### Table of density of states near the Fermi level and outward shift of the neighbours for point defects in crystals that contain aluminium

The table below lists 12 point defects in crystals that contain aluminium. For each crystal it gives the density of states near the Fermi level and outward shift of the neighbours. All values were calculated with PBEsol in GPAW.

| crystal | crystal structure | defect | DOS within 0.4 eV of the Fermi level (states/eV per atom) | mean outward shift of neighbours (Å) |
|---|---|---|---|---|
| YAl8Fe4 | I4/mmm | Al vacancy (14-fold site), cell of 25 atoms | 0.648 | -0.01 |
| Ti2AlN | P6_3/mmc | N vacancy, cell of 31 atoms | 0.548 | 0.05 |
| ScAl2As3 | P-6m2 | Sc vacancy, cell of 23 atoms | 0.364 | 0.02 |
| Ti2TaAl5 | P4/mmm | Al-on-Ta antisite, cell of 32 atoms | 0.524 | -0.03 |
| Al11Ga | Amm2 | Al vacancy (site 7 of 8), cell of 35 atoms | 0.377 | -0.04 |
| Al7Ga | Cmmm | Ga-on-Al antisite (next to 12 Al), cell of 32 atoms | 0.389 | 0.01 |
| Al8Cu3Ru | C222 | Al vacancy (next to 11 Al and 4 Cu), cell of 35 atoms | 0.389 | -0.01 |
| Ti2TaNbAl12 | Pmmm | Ta-on-Ti antisite, cell of 32 atoms | 0.280 | 0.01 |
| Al3Ag | Cmmm | Ag-on-Al antisite (next to 4 Ag and 8 Al), cell of 32 atoms | 0.357 | 0.00 |
| Al5CuW2 | P4/mmm | W vacancy (next to 8 Al and 4 Cu), cell of 31 atoms | 0.233 | -0.04 |
| NbAl10Mo | R-3 | Mo-on-Nb antisite, cell of 48 atoms | 0.222 | -0.02 |
| AlCo | CsCl type | Al vacancy, cell of 31 atoms | 0.427 | -0.01 |

We looked for a connection between the outward shift of the neighbours and the density of states near the Fermi level. In this table, none is clearly visible.